# Computed densities of states near the Fermi level for crystals that contain platinum

For 11 crystals that contain platinum I computed the densities of states near the Fermi level with rSCAN. The calculations were carried out in GPAW, and the table summarizes the results. Before these calculations, I had relaxed all structures with PBE. The mean atomic mass follows from the formula and does not depend on the calculations.

| crystal | structure | DOS within 0.2 eV of the Fermi level (states/eV per atom) | mean atomic mass (u) |
|---|---|---|---|
| NiCu6Pt | P4/mmm | 0.47 | 79.4 |
| Ni2Pt2SiGe3 | Pm | 0.30 | 94.2 |
| CuPt | R-3m | 0.40 | 129.3 |
| NiPt3Si4 | Pm | 0.26 | 94.5 |
| PtGe | Pnma | 0.24 | 133.9 |
| Ni3Pt | Cu3Au type | 1.27 | 92.8 |
| NiPt | P4/mmm | 1.08 | 126.9 |
| Al2Pt | antifluorite | 0.38 | 83.0 |
| Pt4Si3Ge3 | P-6m2 | 0.33 | 108.2 |
| Co3Pt2W5 | P4/mmm | 0.60 | 148.6 |
| MnFeNiPt | Pmmm | 0.53 | 91.1 |

At 1.27 states/eV per atom, the density of states near the Fermi level of Ni3Pt is the highest in the table. The lowest density of states near the Fermi level, 0.24 states/eV per atom, belongs to PtGe. Across this set, the density of states near the Fermi level does not follow the mean atomic mass in any clear way. With mean atomic masses of 92.8 u and 91.1 u, Ni3Pt and MnFeNiPt are almost alike in this respect. Their densities of states near the Fermi level, however, are distinctly different: 1.27 states/eV per atom and 0.53 states/eV per atom.